### Gap between filled and empty levels and defect formation energy of point defects in crystals that contain zinc: calculated values

For 14 point defects in crystals that contain zinc, I calculated the gap between filled and empty levels and defect formation energy with PBE in GPAW. The results are in the table below.

| crystal | crystal structure | defect | gap between filled and empty levels (eV) | defect formation energy (eV) |
|---|---|---|---|---|
| Zn3SeS2 | Cm | S-on-Se antisite, +1.2% biaxial strain in the (11-20) plane, cell of 24 atoms | 1.38 | −0.2 |
| ZnSnAs2 | P3m1 | Zn vacancy, cell of 35 atoms | 0.00 | 1.9 |
| ZnGeAs2 | I-42d | Zn vacancy, cell of 31 atoms | 0.00 | 2.0 |
| HgZnTe2 | P3m1 | Te-on-Zn antisite (site 3 of 3), cell of 36 atoms | 0.00 | 2.1 |
| ZnCdSeS | P3m1 | Se vacancy (next to 3 Cd and 1 Zn), cell of 31 atoms | 1.14 | 2.1 |
| ZnCdO2 | Cm | O vacancy (site 4 of 6), cell of 35 atoms | 0.94 | 2.9 |
| Zn4Te2SeS | Amm2 | Se vacancy, cell of 31 atoms | 1.07 | 3.1 |
| Zn4CdSeS4 | R3m | Zn vacancy (site 1 of 4), cell of 29 atoms | 0.00 | 3.4 |
| Zn2SeS | P-4m2 | S vacancy, cell of 31 atoms | 1.76 | 3.5 |
| Mg2Zn3CdS6 | P3m1 | S vacancy (site 6 of 6), cell of 35 atoms | 1.65 | 3.6 |
| ZnAl2Se4 | I-4 | Al vacancy (site 1 of 2), cell of 34 atoms | 0.41 | 3.8 |
| ZnTe | I-4m2 | Zn-on-Te antisite, +1.2% biaxial strain in the (001) plane, cell of 32 atoms | 0.00 | 4.5 |
| Mg2ZnS3 | Immm | Mg vacancy, cell of 29 atoms | 0.00 | 4.8 |
| Mg3ZnF8 | Pmmm | Mg vacancy (site 3 of 3), cell of 35 atoms | 0.00 | 11.9 |

As far as this table shows, the gap between filled and empty levels gives no clear indication of the defect formation energy. Taking separately the 3 crystals that contain magnesium, I find a mean defect formation energy of 6.8 eV, compared with 2.6 eV for the other crystals. The defects are neutral, and their energies refer to atoms exchanged with the pure elements.